Results for crystals that contain lead: minimum direct gaps

The minimum direct gaps shown here for 8 crystals that contain lead come from WC calculations run in Quantum ESPRESSO. These calculations start from structures that were relaxed with PBEsol beforehand. The mean atomic mass column comes straight from the chemical formula, not from the calculations.

| crystal | minimum direct gap (eV) | mean atomic mass (u) |
|---|---|---|
| Fe2SnPbO6 (R3) | 0.6 | 53 |
| Pb4SeS3 (R-3m) | 0.2 | 125 |
| HfFe2PbO6 (R3) | 1.0 | 59 |
| TlPbBrCl2 (Pmma) | 2.0 | 112 |
| ZrHf2Pb3O9 (Amm2) | 2.8 | 81 |
| CdPb2SeS2 (P-3m1) | 0.7 | 112 |
| HfPbO3 (cubic perovskite) | 2.4 | 87 |
| ZrTiPb2O6 (I4mm) | 2.6 | 65 |

The largest minimum direct gap in the table belongs to ZrHf2Pb3O9, at 2.8 eV, and the smallest minimum direct gap belongs to Pb4SeS3, at 0.2 eV. In this table, the mean atomic mass and the minimum direct gap don't seem to be related in any clear way. The 5 crystals that contain oxygen have a mean minimum direct gap of 1.9 eV, the others one of 1.0 eV.